# Calculated longitudinal speed of sound and transverse speed of sound for crystals that contain oxygen

The following table covers 9 crystals that contain oxygen and gives their longitudinal speed of sound and transverse speed of sound as calculated with PBEsol in Quantum ESPRESSO.

| crystal | structure | longitudinal speed of sound (km/s) | transverse speed of sound (km/s) |
|---|---|---|---|
| InCuO2 | R-3m | 5.4 | 2.4 |
| InCuO2 | P6_3/mmc | 5.4 | 2.4 |
| Ba2NiWO6 | Fm-3m | 5.7 | 3.1 |
| AgWO3 | cubic perovskite | 5.8 | 2.5 |
| Sr3CaO4 | Pm-3m | 6.2 | 3.7 |
| Li8SeO3 | Pm-3m | 6.5 | 3.7 |
| Y2SiGeO7 | Cm | 6.8 | 3.4 |
| CaLaAlO4 | I4mm | 7.3 | 4.1 |
| ScAlGa2O6 | R3 | 8.1 | 4.3 |

The longitudinal speed of sound and the transverse speed of sound mostly increase together across the table. Compare Y2SiGeO7 and Sr3CaO4. The longitudinal speed of sound of Y2SiGeO7 is higher, 6.8 km/s against 6.2 km/s, yet its transverse speed of sound of 3.4 km/s is lower than the 3.7 km/s of Sr3CaO4.